For 7 crystals that contain nitrogen, the table gives volume per atom and minimum direct gap. Everything in it was computed with PBE in GPAW.

| crystal | volume per atom (Å³) | minimum direct gap (eV) |
|---|---|---|
| Ga3InN4 (P3m1) | 13.06 | 0.53 |
| ScAl2InN4 (P4mm) | 10.57 | 0.86 |
| Ge3Sn3N8 (C2) | 13.38 | 0.51 |
| TiSi2N4 (I-42d) | 10.77 | 2.11 |
| Mg2ZnN2 (I4/mmm) | 12.19 | 0.54 |
| YInN2 (I4_1/amd) | 13.89 | 1.28 |
| SiSnN2O (Cc) | 15.30 | 2.32 |

As far as this table goes, the minimum direct gap doesn't follow the volume per atom in any consistent way. The volume per atom ranges from 10.57 Å³ for ScAl2InN4 up to 15.30 Å³ for SiSnN2O.